## Calculated work function and density of states near the Fermi level of single layers

Below are the work function and density of states near the Fermi level of 7 single layers. The values come from WC calculations done in Quantum ESPRESSO 7.5, not from measurement. We did not relax the structures with the same method: that step was done with r2SCAN.

```
crystal   work function (eV)  DOS within 0.2 eV of the Fermi level (states/eV per atom)
ReWTe3S                4.568                                                      0.345
NbWTe3S                5.031                                                      0.737
FeCl2                  5.367                                                      0.805
NiBi2Te4               4.379                                                      0.817
TiCl3                  5.131                                                      0.858
FeBr2                  5.129                                                      0.959
FeI2                   4.922                                                      1.173
```

At the top of the range in work function sits FeCl2 with 5.367 eV, and at the bottom NiBi2Te4 with 4.379 eV. No clear tendency links the work function to the density of states near the Fermi level in this table. Splitting the table helps here: 3 crystals contain tellurium, with a mean work function of 4.659 eV, while the other crystals average 5.137 eV.